We report the calculated density, density of states near the Fermi level and mean nearest-neighbour distance of 12 crystals of three elements. All values come from PBE runs in CP2K.

```
crystal          structure  density (g/cm³)  DOS within 0.2 eV of the Fermi level (states/eV per atom)  mean nearest-neighbour distance (Å)
KBa6Sc               P-6m2              3.3                                                      1.986                               4.2243
LaFe3Si2            P6/mmm              6.6                                                      0.958                               2.5194
TiNbCl6              Fm-3m              2.6                                                      0.677                               2.4094
TaTeO               Pmn2_1              9.8                                                      0.636                               2.3087
HfNiGe2             Pmc2_1              9.5                                                      0.579                               2.5175
ZnNiSb2              P-3m1              7.4                                                      0.422                               2.6403
Ti3CN2                Immm              5.2                                                      0.366                               2.1312
CuAgSn2              P-3m1              7.7                                                      0.365                               2.7458
Al3Cu2Pt              Fmm2              7.7                                                      0.358                               2.4709
Ni3PtSi4            P4/mmm              8.2                                                      0.351                               2.4874
TiPbS3    cubic perovskite              5.3                                                      0.303                               2.5865
Cu2GeSe3              Imm2              5.3                                                      0.186                               2.4336
```

Across these crystals, the density does not follow the density of states near the Fermi level in any evident way. At the extremes of density of states near the Fermi level lie KBa6Sc, with 1.986 states/eV per atom, and Cu2GeSe3, with 0.186 states/eV per atom.